For 6 crystals that contain selenium, we calculated the maximum zone-centre phonon frequency without LO shift, density, effective hole mass and volume per atom with PBE+D3, using SIESTA, and the results are collected in the table below.

| crystal | structure | max. phonon at Γ, no LO shift (cm⁻¹) | density (g/cm³) | hole mass (mₑ) | volume per atom (Å³) |
|---|---|---|---|---|---|
| HgPbSe2 | P3m1 | 183 | 6.9 | 0.536 | 33.90 |
| MgHgTeSe | R3m | 258 | 5.9 | 0.147 | 30.19 |
| Zn4TeSe3 | P-43m | 217 | 5.4 | 0.226 | 24.04 |
| In2SeS | P-6m2 | 274 | 4.9 | 0.132 | 28.77 |
| Ga4TeSeS2 | P3m1 | 321 | 4.5 | 0.261 | 25.14 |
| MgZnSe2 | R3m | 313 | 4.1 | 0.336 | 24.83 |

Among these crystals, HgPbSe2 has the largest volume per atom at 33.90 Å³, while Zn4TeSe3 has the smallest at 24.04 Å³. There is a broad tendency for the density to be higher in crystals whose volume per atom is larger. The trend does not hold for Ga4TeSeS2 and Zn4TeSe3. Although the volume per atom of Ga4TeSeS2, 25.14 Å³, is larger than that of Zn4TeSe3, 24.04 Å³, its density is lower, at 4.5 g/cm³ against 5.4 g/cm³. Density equals mean atomic mass over volume per atom, and when these are given in u and Å³ the conversion factor to g/cm³ is 1.6605.